Films with (110) faces that contain bromine, computed electron affinity, band gap, ionisation energy and surface energy

Calculated electron affinity, band gap, ionisation energy and surface energy for 9 films with (110) faces that contain bromine follow. Method: PBEsol, program: VASP 6.6.1.

```
crystal         crystal structure    film  electron affinity (eV)  band gap (eV)  ionisation energy (eV)  surface energy (J/m²)
In2IBr(110)                  Amm2   9.8 Å                   3.567          1.282                   4.849                    0.1
Cs3I2Br(110)               P4/mmm   6.3 Å                   1.441          3.691                   5.132                    0.1
TlBr(110)               rock salt  18.6 Å                   3.076          2.148                   5.225                    0.2
CsBr(110)               CsCl type   6.0 Å                   1.289          4.005                   5.293                    0.1
Ti2SnBrN3(110)             P4/mmm   4.3 Å                   4.904          0.401                   5.305                    0.0
AgBr(110)               rock salt  14.0 Å                   4.767          0.581                   5.347                    0.4
RbKIBr(110)                P4/mmm   3.5 Å                   1.585          4.076                   5.661                    0.1
Na3BrCl2(110)              I4/mmm   8.6 Å                   1.856          4.667                   6.524                    0.2
Na2BrCl(110)               P4/mmm  14.4 Å                   1.969          4.563                   6.532                    0.1
```

In most pairs of crystals, the one with the larger band gap has the smaller electron affinity. Na3BrCl2(110) and CsBr(110) go against this tendency. Na3BrCl2(110) has the larger band gap (4.667 eV against 4.005 eV), yet its electron affinity is larger: 1.856 eV against 1.289 eV. Comparing Na2BrCl(110) with Cs3I2Br(110) gives a further exception. With 4.563 eV, the band gap of Na2BrCl(110) is larger than the 3.691 eV of Cs3I2Br(110), but the electron affinity of Na2BrCl(110) is larger: 1.969 eV versus 1.441 eV. At the top of the electron affinity range is Ti2SnBrN3(110) with 4.904 eV. At the bottom is CsBr(110) with 1.289 eV.